**Crystals of space group P3m1, calculated volume per atom, Fermi velocity and minimum optical phonon frequency**

Listed: volume per atom, Fermi velocity and minimum optical phonon frequency of 8 crystals of space group P3m1. All values were calculated with LDA in CP2K.

| crystal | volume per atom (Å³) | mean Fermi velocity (×10⁵ m/s) | min. optical phonon at Γ (cm⁻¹) |
|---|---|---|---|
| Si2GeC | 14.481 | 5.45 | 115.16 |
| AlNiCu | 11.605 | 5.07 | 113.51 |
| In2SbN | 23.087 | 4.85 | 34.17 |
| CdSiAs2 | 23.860 | 3.93 | 42.42 |
| MoSiC2 | 11.251 | 3.69 | 158.99 |
| ScBAs2 | 17.304 | 2.58 | −97.24 |
| ScBP2 | 15.338 | 2.58 | −113.70 |
| ScBSb2 | 21.950 | 2.40 | −28.17 |

Where the minimum optical phonon frequency is higher, the Fermi velocity is mostly higher too. Against the tendency, the Fermi velocity of MoSiC2 is lower than that of AlNiCu (3.69 ×10⁵ m/s against 5.07 ×10⁵ m/s), although MoSiC2 has the higher minimum optical phonon frequency (158.99 cm⁻¹ against 113.51 cm⁻¹). Mean Fermi velocity: 2.52 ×10⁵ m/s for the 3 crystals that contain boron, 4.60 ×10⁵ m/s for all others. The highest Fermi velocity in the table is found for Si2GeC (5.45 ×10⁵ m/s), the lowest for ScBSb2 (2.40 ×10⁵ m/s). A negative value in the phonon frequency table is to be read as an imaginary frequency. This means the structure is not stable as given.